### Volume per atom and density of crystals that contain selenium

Calculations with PBE in VASP 6.6.1 give the volume per atom and density for the 21 crystals that contain selenium in the table below. The mean atomic mass is fixed by the composition, so it is given here without any calculation. Keep in mind that PBE usually overestimates volumes slightly. The densities are therefore slightly too low.

```
crystal          structure  volume per atom (Å³)  mean atomic mass (u)  density (g/cm³)
Pb4Te3Se            I4/mmm                 34.20                 161.3              7.8
InWSe3            P6_3/mmc                 25.62                 107.1              6.9
PtRuSe3   cubic perovskite                 21.96                 106.6              8.1
PdPtSe4              P-3m1                 21.20                 102.9              8.1
HfIn2Se5            P4/mmm                 22.55                 100.4              7.4
Cd4Se3               Pm-3m                 26.34                  98.1              6.2
ZrIn2Se3            P4/mmm                 23.24                  93.0              6.6
Cd3Se2S               P3m1                 28.60                  87.9              5.1
SnAs2Se                 P1                 28.29                  86.9              5.1
Cd3SeS2               Imm2                 27.28                  80.1              4.9
GaAsSe3               P3m1                 24.21                  76.3              5.2
InSbSeS2              P3m1                 26.42                  75.9              4.8
PtSeS3                 R32                 20.66                  74.0              6.0
Ga2GeSe2              R-3m                 22.70                  74.0              5.4
MgSe2                 Pnnm                 23.84                  60.7              4.2
CaSe             rock salt                 26.52                  59.5              3.7
Be3CdSe4              I4mm                 23.22                  56.9              4.1
Be4TeSe3             Im-3m                 15.85                  50.1              5.2
Sc2Si3Se            P6/mmm                 18.84                  42.2              3.7
Mg4Se                I-43m                 26.39                  35.2              2.2
ZnBe4Se               P3m1                 14.23                  30.1              3.5
```

Splitting the table in two, we find a mean density of 7.4 g/cm³ for the 3 crystals that contain platinum and of 5.1 g/cm³ for the rest. In most of the table, the mean atomic mass grows with the density, so that a higher density tends to come with a higher mean atomic mass.

One exception: PtSeS3 has a higher density than Cd3Se2S (6.0 g/cm³ against 5.1 g/cm³), while its mean atomic mass is lower (74.0 u against 87.9 u). The heavier atoms of Cd3Se2S would raise its density, yet Cd3Se2S is still less dense than PtSeS3. This follows entirely from the larger volume per atom of Cd3Se2S: 28.60 Å³, against 20.66 Å³ for PtSeS3. Be4TeSe3 and InSbSeS2 also go against the tendency. Although Be4TeSe3 has the higher density (5.2 g/cm³ compared with 4.8 g/cm³), its mean atomic mass (50.1 u) is lower than that of InSbSeS2 (75.9 u). The volume per atom explains the result. For InSbSeS2 it is 26.42 Å³, for Be4TeSe3 only 15.85 Å³, and this difference outweighs the heavier atoms of InSbSeS2, so InSbSeS2 is less dense.